The energy above the bulk and mean nearest-neighbour distance given here for 7 single layers that contain selenium came from PET-OMat-S+D3(BJ) calculations run in UPET 0.3.1.

| crystal | energy above the bulk (J/m²) | mean nearest-neighbour distance (Å) |
|---|---|---|
| GaAsTeSe2 | 0.410 | 2.63 |
| AgBiP2Se6 | 0.340 | 2.34 |
| Sn2Se3S | 0.340 | 2.66 |
| Ga2In4TeSe5 | 0.304 | 2.60 |
| In2TeSe | 0.302 | 2.73 |
| Ga5InSe6 | 0.297 | 2.48 |
| AlGaIn2Se6 | 0.272 | 2.49 |

The energy above the bulk and the mean nearest-neighbour distance showed no clear relation in this table. In2TeSe came out with the largest mean nearest-neighbour distance (2.73 Å), while AgBiP2Se6 had the smallest (2.34 Å).